This table gives calculated density of states near the Fermi level and work function for 6 films that contain silver. All values come from PW91 calculations that we run in VASP. The crystal structures come from an earlier relaxation with PBEsol.

| crystal | crystal structure | film | DOS within 0.2 eV of the Fermi level (states/eV per atom) | work function (eV) |
|---|---|---|---|---|
| ScAg(110) | CsCl type | 9.6 Å | 1.1 | 3.60 |
| Li4InAg2Bi(11-20) | R3m | 11.6 Å | 0.3 | 3.79 |
| CaCoAgAs2(100) | I-4m2 | 6.2 Å | 0.6 | 4.07 |
| AlAg(11-20) | R-3m | 10.2 Å | 0.4 | 4.30 |
| CuAg2Sn(100) | P2_1/m | 14.6 Å | 0.3 | 4.34 |
| AlCoAgIr(110) | – | 8 Å, Ag at the surface | 1.0 | 4.83 |

Sorting the crystals by density of states near the Fermi level does not bring the work function into any clear order.